Computed outward shift of the neighbours, density of states near the Fermi level, defect formation energy and maximum shift of a host atom of point defects in crystals that contain nickel

We calculated outward shift of the neighbours, density of states near the Fermi level, defect formation energy and maximum shift of a host atom for 9 point defects in crystals that contain nickel. The runs used PBE in the unnamed plane-wave code. Results are in the table.

```
crystal     crystal structure                                      defect  mean outward shift of neighbours (Å)  DOS within 0.4 eV of the Fermi level (states/eV per atom)  defect formation energy (eV)  max. shift of a host atom (Å)
NiPd2PtSi4                 Pm  Si vacancy (site 3 of 4), cell of 31 atoms                                 0.038                                                      0.283                           1.1                           0.11
VNi3                   I4/mmm          Ni-on-V antisite, cell of 36 atoms                                 0.002                                                      1.005                           0.2                           0.03
Ti4CrFe2Ni                R3m         Cr-on-Ni antisite, cell of 32 atoms                                -0.001                                                      0.873                           0.9                           0.01
CoNiPt                   P3m1         Co-on-Ni antisite, cell of 27 atoms                                -0.011                                                      1.171                           0.0                           0.02
MnNiP                   P-62m         Mn-on-Ni antisite, cell of 27 atoms                                -0.016                                                      0.611                          -0.1                           0.03
Al4Ni3                   C2/m  Al vacancy (site 1 of 2), cell of 34 atoms                                -0.075                                                      0.524                           2.4                           0.16
MnNi6O8                 Fm-3m   O vacancy (6-fold site), cell of 29 atoms                                -0.081                                                      0.530                           1.8                           0.11
NiPtSi2                Pmn2_1                Pt vacancy, cell of 31 atoms                                -0.110                                                      0.292                           2.0                           0.26
Fe4Co3Ni                Im-3m                Ni vacancy, cell of 31 atoms                                -0.117                                                      0.806                           1.1                           0.12
```

The Pt vacancy in NiPtSi2 has the largest maximum shift of a host atom in the table, at 0.26 Å. The Cr-on-Ni antisite in Ti4CrFe2Ni has the smallest, at 0.01 Å. Sorting by defect formation energy roughly sorts by maximum shift of a host atom too. A higher defect formation energy mostly means a larger maximum shift of a host atom. The trend fails for the Cr-on-Ni antisite in Ti4CrFe2Ni and the Mn-on-Ni antisite in MnNiP. Of the two, the Cr-on-Ni antisite in Ti4CrFe2Ni has the higher defect formation energy, at 0.9 eV against -0.1 eV. Yet its maximum shift of a host atom of 0.01 Å is smaller than the 0.03 Å of the Mn-on-Ni antisite in MnNiP. The defects are neutral. Their energies are for atoms exchanged with the pure elements.